The table below lists formation energy and bulk modulus for 13 crystals that contain germanium. All values were calculated at the PET-OMat-S level with UPET.

```
crystal	structure	formation energy (eV/atom)	bulk modulus (GPa)
AuPtGe5Sn3	P1	-0.06	61.5
Mg2Hg2Ge3PbAs8	C2	-0.07	47.4
Ta2SiGe3	Amm2	-0.21	146.8
SiGeSn2N4	Cm	-0.22	110.7
TaIrRuGe	P4mm	-0.34	233.1
Ni3Pd3SiGe2	Pm	-0.45	159.5
Pd8Si7Ge	Pm	-0.51	140.0
Zr3HfSi6Ge2	C2	-0.52	118.7
Ti2Pt2Si3Ge	Pm	-0.54	129.2
Zr4Si3Ge	P2/m	-0.58	103.0
Ca2Ge	antifluorite	-0.60	32.9
Ti3TaSi3Ge	Pm	-0.63	153.9
Sc2GeTe4	Cccm	-0.81	46.1
```

AuPtGe5Sn3 has the highest formation energy in this set (-0.06 eV/atom). The lowest value is that of Sc2GeTe4 (-0.81 eV/atom). Within this set, the bulk modulus does not follow the formation energy in any evident way.